# Point defects in crystals that contain gallium: density of states near the Fermi level and defect formation energy

The following table gives density of states near the Fermi level and defect formation energy for 9 point defects in crystals that contain gallium. The values were obtained from PBE calculations performed with GPAW.

```
crystal   crystal structure                                                defect  DOS within 0.4 eV of the Fermi level (states/eV per atom)  defect formation energy (eV)
Ga3AlAs4              Pm-3m                   As-on-Al antisite, cell of 32 atoms                                                       0.49                           0.8
LiGa4Ru              P4/mmm                          Ga vacancy, cell of 23 atoms                                                       0.37                           1.2
Nb3Ga                 Pm-3n                          Nb vacancy, cell of 31 atoms                                                       1.15                           1.8
AlGaSe3                 R-3                     Al interstitial, cell of 31 atoms                                                       0.20                           0.2
Ga2InBi3               P3m1  Bi vacancy (next to 3 Ga and 1 In), cell of 23 atoms                                                       0.35                           1.4
YGa5Co               P4/mmm                     Co interstitial, cell of 29 atoms                                                       0.40                           0.6
GaBBi2                 P3m1                     Ga interstitial, cell of 37 atoms                                                       0.28                           1.3
SrGa2H2               P-3m1                          Ga vacancy, cell of 29 atoms                                                       0.17                           2.1
MnGa4                 Im-3m                     Mn interstitial, cell of 31 atoms                                                       0.43                           1.0
```

The density of states near the Fermi level and the defect formation energy of these crystals do not appear to be related in any systematic way. The defect formation energy ranges from 0.2 eV for the Al interstitial in AlGaSe3 to 2.1 eV for the Ga vacancy in SrGa2H2.

Each defect is taken to be neutral, and the reference for exchanged atoms is the pure elements.